**Computed values of ionisation energy, band gap and electron affinity for films that contain antimony**

Unnamed-code calculations at the HSE06 level were carried out for 9 films that contain antimony, and the resulting ionisation energy, band gap and electron affinity are tabulated below. The geometries used here had been relaxed with PBEsol.

```
crystal            crystal structure                     film  ionisation energy (eV)  band gap (eV)  electron affinity (eV)
AlGaInSb3(100)                  Imm2                    6.7 Å                     5.0          0.432                   4.530
AlIn4Sb2P3(010)                   Cm                    8.5 Å                     5.4          1.682                   3.729
Al2GaSb3(11-20)                 P3m1                    6.5 Å                     5.2          0.403                   4.747
AlInSbAs(11-20)                 P3m1                    8.6 Å                     5.4          1.830                   3.605
In5Sb2As3(110)                     –  11 Å, Sb at the surface                     4.8          0.992                   3.831
Ga3InSb2AsP(010)                  Cm                   10.5 Å                     5.2          1.240                   3.915
Rh4SbAs3Te4(001)                   –  12 Å, Sb at the surface                     5.1          0.626                   4.495
AlGa2SbAs2(11-20)               P3m1                    8.2 Å                     5.3          1.393                   3.901
ScGe2SbTe5(010)                   Cm                   11.9 Å                     4.9          1.168                   3.770
```

The electron affinity is mostly smaller where the band gap is larger. This tendency is not followed by Ga3InSb2AsP(010) and In5Sb2As3(110). Although Ga3InSb2AsP(010) has the larger band gap (1.240 eV against 0.992 eV), its electron affinity is larger (3.915 eV against 3.831 eV). Among the crystals listed, AlInSbAs(11-20) has the largest band gap, at 1.830 eV, and Al2GaSb3(11-20) the smallest, at 0.403 eV.